## Table of density of states near the Fermi level and Fermi velocity for crystals that contain carbon

The density of states near the Fermi level and Fermi velocity given here for 11 crystals that contain carbon are results of SCAN calculations run in GPAW. Before these calculations, the structures were relaxed with r2SCAN. The mean atomic mass is given by the composition and needs no calculation.

| crystal | structure | DOS within 0.2 eV of the Fermi level (states/eV per atom) | mean atomic mass (u) | mean Fermi velocity (×10⁵ m/s) |
|---|---|---|---|---|
| Ta2C | CdI2 type | 0.225 | 125 | 4.910 |
| TaC | rock salt | 0.300 | 96 | 9.956 |
| Mo2BC | R-3m | 0.371 | 54 | 4.149 |
| SnC | WC type | 0.448 | 65 | 8.228 |
| TaMoC2 | P4/mmm | 0.450 | 75 | 7.080 |
| NbMoC2 | P4/mmm | 0.456 | 53 | 6.919 |
| InC | rock salt | 0.503 | 63 | 8.092 |
| TaSiSnC | Pmm2 | 0.533 | 85 | 3.800 |
| ZrTiC | R3m | 0.570 | 50 | 3.260 |
| TiMoSiC | R3m | 0.747 | 46 | 3.526 |
| NbC | WC type | 0.800 | 52 | 3.683 |

Crystals with a higher density of states near the Fermi level tend to have a lower Fermi velocity. Compared with Mo2BC, InC goes against the tendency. Its density of states near the Fermi level is higher (0.503 states/eV per atom against 0.371 states/eV per atom), but its Fermi velocity is higher (8.092 ×10⁵ m/s against 4.149 ×10⁵ m/s). A similar exception appears for SnC relative to Ta2C. Its density of states near the Fermi level is higher (0.448 states/eV per atom against 0.225 states/eV per atom), while its Fermi velocity is higher (8.228 ×10⁵ m/s against 4.910 ×10⁵ m/s). The highest Fermi velocity in the table belongs to TaC, at 9.956 ×10⁵ m/s, and the lowest to ZrTiC, at 3.260 ×10⁵ m/s.